Using ABINIT with PBEsol, I calculated the density, lattice parameter a and minimum optical phonon frequency of 6 crystals of space group P-31m, as listed below.

| crystal | density (g/cm³) | a (Å) | min. optical phonon at Γ (cm⁻¹) |
|---|---|---|---|
| SrBi2O6 | 6.92 | 5.5888 | 79.71 |
| PbSb2O6 | 6.84 | 5.3434 | 76.72 |
| SrSb2O6 | 5.41 | 5.3108 | 123.90 |
| Nb2PbO6 | 6.31 | 5.3053 | -95.68 |
| PbAs2O6 | 6.57 | 4.9095 | 84.14 |
| SrAs2O6 | 4.94 | 4.8848 | 126.39 |

Crystals with a larger lattice parameter a mostly had a higher density as well. SrSb2O6 and PbAs2O6 did not fit this. The lattice parameter a of SrSb2O6 was larger (5.3108 Å against 4.9095 Å), but its density was lower, 5.41 g/cm³ against 6.57 g/cm³.

SrBi2O6 had the largest lattice parameter a in the table (5.5888 Å), and SrAs2O6 had the smallest lattice parameter a (4.8848 Å). A close pair in lattice parameter a was PbAs2O6 and SrAs2O6, at 4.9095 Å and 4.8848 Å. Their density was not close at all: 6.57 g/cm³ and 4.94 g/cm³.

Any phonon frequency listed as negative was really an imaginary frequency, and that told us the structure was not stable in this form.